**Crystals of space group I4/mmm that contain platinum and their c-axis product of resistivity and mean free path, density and lattice parameter a**

So what we're looking at is c-axis product of resistivity and mean free path, density and lattice parameter a for 11 crystals of space group I4/mmm that contain platinum, all calculated with r2SCAN in the unnamed plane-wave code.

```
crystal  c-axis product of resistivity and mean free path (×10⁻¹⁶ Ω m²)  density (g/cm³)   a (Å)
PdPt3                                                             5.254            18.94  3.9364
NbPt2                                                            11.607            16.47  3.4005
AuPt3                                                             7.039            20.55  3.9957
Pt                                                                3.426            20.93  3.3793
TaPt2                                                            14.870            19.57  3.3899
Cu2PtRh                                                           7.538            13.45  3.8553
PdPt2                                                             4.380            18.16  2.7810
AgPt2                                                            11.809            17.37  2.7594
Pd3Pt                                                             4.769            14.26  3.9213
CuPt3                                                             9.753            18.63  3.8698
AgPt3                                                             9.145            18.40  3.9651
```

If you try to match c-axis product of resistivity and mean free path against density, nothing systematic comes out here. Among these crystals, TaPt2 has the largest c-axis product of resistivity and mean free path, 14.870 ×10⁻¹⁶ Ω m², while Pt has the smallest, 3.426 ×10⁻¹⁶ Ω m².